# Table of volume per atom and density for crystals of three elements

This table gathers calculated volume per atom and density for 10 crystals of three elements. The calculations were done in VASP 6.6.1 with r2SCAN.

```
crystal            volume per atom (Å³)  density (g/cm³)
Ta5CN4 (R-3m)                    10.828           14.919
Ta2CN (P-3m1)                    10.894           14.782
Nb2NiPt (Pmm2)                   15.287           11.937
HfPtSi2 (Pmc2_1)                 16.521           10.799
Hf2Nb3N5 (R-3m)                  11.049           10.607
Sn6Te5Se (P2/m)                  31.450            6.288
Ga4PN3 (Pm)                      13.387            5.456
Ba3AsN (Pm-3m)                   31.708            5.247
Mg2SeS (R-3m)                    18.926            3.502
MgSc2Al (Heusler)                20.800            2.818
```

Ta5CN4 has the highest density here, 14.919 g/cm³, while MgSc2Al has the lowest density, 2.818 g/cm³. Crystals with a higher density mostly have a smaller volume per atom.

The tendency does not hold everywhere. Compare Nb2NiPt and Hf2Nb3N5: the density is 11.937 g/cm³ for Nb2NiPt and 10.607 g/cm³ for Hf2Nb3N5, while the volume per atom is 15.287 Å³ for Nb2NiPt and 11.049 Å³ for Hf2Nb3N5, so the volume per atom of Nb2NiPt is larger. The comparison between Nb2NiPt and Hf2Nb3N5 is settled by atomic mass. With a mean of 109.9 u against 70.6 u, the atoms of Nb2NiPt are heavy enough that, even with the larger volume per atom, its density ends up higher, since density is the mean atomic mass divided by the volume per atom.